Calculated mean nearest-neighbour distance and density for crystals that contain phosphorus

This table collects calculated mean nearest-neighbour distance and density for 14 crystals that contain phosphorus. The method throughout is PBEsol, and the program is VASP 6.6.1. The mean atomic mass is given from the formula of each crystal. No calculation of the structure enters it.

| crystal | mean atomic mass (u) | mean nearest-neighbour distance (Å) | density (g/cm³) |
|---|---|---|---|
| Bi2P2Te3 (C2/m) | 123.24 | 2.876 | 7.6 |
| BaMg2P2 (I4/mmm) | 49.58 | 2.759 | 3.5 |
| Sr4BiSb4P3 (I4mm) | 94.95 | 2.723 | 5.3 |
| Sc2Ru2AsP (P-6) | 66.32 | 2.543 | 7.2 |
| LaAsP2 (C2/m) | 68.94 | 2.491 | 5.6 |
| Hg4SiPbP4 (Amm2) | 116.15 | 2.471 | 8.3 |
| Ga3CuAsPTe2 (I2_12_12_1) | 79.23 | 2.446 | 5.5 |
| Al4As3P (P6_3mc) | 45.46 | 2.405 | 3.4 |
| Al3GaP4 (Cm) | 34.32 | 2.362 | 2.8 |
| Hf5P5O2 (C2/m) | 89.94 | 2.328 | 9.3 |
| SnAsPS6 (R3) | 46.33 | 2.309 | 3.9 |
| Al4As2PN (Pmm2) | 37.84 | 2.250 | 3.4 |
| ErScP2O8 (I-4m2) | 33.51 | 1.661 | 5.0 |
| LiFeP2O7 (P2_1) | 21.52 | 1.607 | 3.0 |

The largest mean nearest-neighbour distance in the table belongs to Bi2P2Te3 (2.876 Å). The smallest mean nearest-neighbour distance belongs to LiFeP2O7 (1.607 Å). The mean atomic mass and the mean nearest-neighbour distance tend to go together here. Where the mean atomic mass is higher, the mean nearest-neighbour distance is mostly larger as well. Hg4SiPbP4 and BaMg2P2 show an exception. The mean atomic mass is higher for Hg4SiPbP4 (116.15 u, against 49.58 u for BaMg2P2), yet the mean nearest-neighbour distance of Hg4SiPbP4 is smaller: 2.471 Å against 2.759 Å. The same departure from the tendency also appears for Hf5P5O2 and Sc2Ru2AsP: the mean atomic mass of Hf5P5O2 is higher (89.94 u versus 66.32 u), but its mean nearest-neighbour distance is smaller, at 2.328 Å compared with 2.543 Å.